## Summary of volume per atom and density for crystals of space group P6_3/mmc

This memo reports the volume per atom and density of 8 crystals of space group P6_3/mmc. All values were calculated with revPBE using SIESTA.

\begin{tabular}{lrr}
\hline
crystal & volume per atom (Å³) & density (g/cm³) \\
\hline
C & 5.84 & 3.42 \\
YAlO3 & 12.23 & 4.45 \\
SrTiO3 & 12.91 & 4.72 \\
Zr3AlC2 & 16.21 & 5.54 \\
NiAs & 17.69 & 6.27 \\
LiCd3 & 20.15 & 7.09 \\
InCu2 & 16.22 & 8.25 \\
NiPtSi & 13.03 & 11.97 \\
\hline
\end{tabular}

The density ranges from 3.42 g/cm³ for C to 11.97 g/cm³ for NiPtSi. A tendency is apparent: where the volume per atom is larger, the density is usually higher as well.

The tendency is not followed by NiAs and NiPtSi. Here NiAs has the larger volume per atom, 17.69 Å³ compared with 13.03 Å³, while its density of 6.27 g/cm³ is lower than the value of 11.97 g/cm³ for NiPtSi. Density equals the mean atomic mass divided by the volume per atom. With the mass in u and the volume in Å³, the quotient is multiplied by 1.6605 to obtain g/cm³. SrTiO3 and NiPtSi have almost equal volumes per atom, 12.91 Å³ and 13.03 Å³. Their densities, however, are clearly different: 4.72 g/cm³ and 11.97 g/cm³.